Films with (001) faces: work function and surface energy

This table holds calculated values of the work function and surface energy for 14 films with (001) faces. The calculations were done in VASP at the r2SCAN level.

```
crystal        crystal structure    film  work function (eV)  surface energy (J/m²)
WMo(001)                    Imma  13.3 Å                4.74                   3.25
Ti2AlCu(001)              P2_1/m  15.0 Å                4.12                   2.56
Ta4NbC4(001)                I4/m   8.9 Å                3.69                   1.92
TiSi2(001)                  Cmcm   7.1 Å                4.52                   1.72
PtRuSiGe(001)               P2_1  14.8 Å                4.43                   1.62
YP5(001)                  P2_1/m  10.3 Å                3.96                   1.58
RuP3(001)                    P-1   3.6 Å                5.18                   1.47
ThPd(001)                   Pnma   8.7 Å                3.03                   1.45
Al5Ni(001)                  P2/m   6.5 Å                4.13                   0.95
La(001)                      fcc  10.3 Å                2.67                   0.76
Ni3Se4(001)                 C2/m   5.3 Å                5.42                   0.71
PdF2(001)                 rutile   6.9 Å                5.34                   0.66
In(001)                      bcc   9.3 Å                4.00                   0.40
PdSe2(001)                  Pa-3   9.4 Å                4.96                   0.26
```

The surface energy does not follow the work function in any clear way across this table. Among these crystals, Ni3Se4(001) has the largest work function, at 5.42 eV, and La(001) the smallest work function, at 2.67 eV. Although Ti2AlCu(001) and Al5Ni(001) share nearly the same work function, 4.12 eV and 4.13 eV, they differ clearly in surface energy, which is 2.56 J/m² for Ti2AlCu(001) and 0.95 J/m² for Al5Ni(001).